### Computed values for nickel interstitials: maximum shift of a host atom and defect formation energy

The following table gathers 9 nickel interstitials. For each of them, the maximum shift of a host atom and defect formation energy were obtained by calculation with PET-OMat-S in UPET.

\begin{tabular}{lrrrr}
\hline
crystal & crystal structure & defect & max. shift of a host atom (Å) & defect formation energy (eV) \\
\hline
NiPdGe2 & Pmn2\_1 & Ni interstitial, cell of 33 atoms & 0.287 & 0.12 \\
CoNi2Si6 & Immm & Ni interstitial, cell of 37 atoms & 0.115 & 0.36 \\
CoNi3Si8 & Pm-3m & Ni interstitial, cell of 25 atoms & 0.073 & 0.43 \\
NiMoP2 & P6\_3/mmc & Ni interstitial, cell of 33 atoms & 0.295 & 0.84 \\
BaSi2 & CdI2 type & Ni interstitial, cell of 55 atoms & 0.689 & 0.91 \\
Ni23B6 & Fm-3m & Ni interstitial, cell of 30 atoms & 0.137 & 1.57 \\
RbNiCl3 & P6\_3/mmc & Ni interstitial, cell of 31 atoms & 1.178 & 1.65 \\
Cs2Ni3Se4 & Fmmm & Ni interstitial, cell of 37 atoms & 1.138 & 1.66 \\
Ni & fcc & Ni interstitial, cell of 28 atoms & 0.331 & 5.66 \\
\hline
\end{tabular}

A larger maximum shift of a host atom mostly goes together with a higher defect formation energy in this table, although some crystals depart from this. The Ni interstitial in NiPdGe2 is an exception: its maximum shift of a host atom is larger than that of the Ni interstitial in CoNi3Si8 (0.287 Å against 0.073 Å), yet its defect formation energy is lower, 0.12 eV against 0.43 eV. The highest defect formation energy in the table belongs to the Ni interstitial in Ni (5.66 eV), the lowest to the Ni interstitial in NiPdGe2 (0.12 eV). Each defect is taken as neutral, and its energy is given for exchange of atoms with the pure elements.